For 11 silicon-doped crystals we computed the substitution energy, change in volume per atom and distance to the site's neighbours at the MACE-MPA-0+D3(BJ) level in MACE. The results are given in the following table.

```
crystal      crystal structure                      defect  substitution energy (eV)  change in volume (%)  mean distance to neighbours (Å)
MgTiAu2Ge2                 R3m  Si-doped, cell of 24 atoms                     -0.01                 -0.72                           2.8609
InSb               zinc blende  Si-doped, cell of 32 atoms                      0.87                 -1.43                           2.5904
Al2GaIn2As5                R3m  Si-doped, cell of 30 atoms                      1.31                  0.03                           2.4885
GaInAs2                   P3m1  Si-doped, cell of 36 atoms                      1.12                 -0.28                           2.4747
Al3GaIn2N6                P3m1  Si-doped, cell of 36 atoms                      4.38                  3.99                           2.3534
GeS2                  P4_2/nmc  Si-doped, cell of 24 atoms                     -0.98                 -0.56                           2.1476
LiZnPS4                    I-4  Si-doped, cell of 35 atoms                     -0.80                  1.03                           2.1218
B6P                       R-3m  Si-doped, cell of 28 atoms                      1.98                  2.63                           1.9893
GaN                zinc blende  Si-doped, cell of 54 atoms                     -1.28                 -0.89                           1.7894
ZrHfO4                   P-4m2  Si-doped, cell of 24 atoms                      2.90                 -2.49                           1.7053
AlGaIn2O6                   Cm  Si-doped, cell of 30 atoms                     -4.22                 -0.76                           1.6479
```

In this table there is no clear relation between the substitution energy and the distance to the site's neighbours. All defects here are neutral. Their energies assume atoms are exchanged with the pure elements.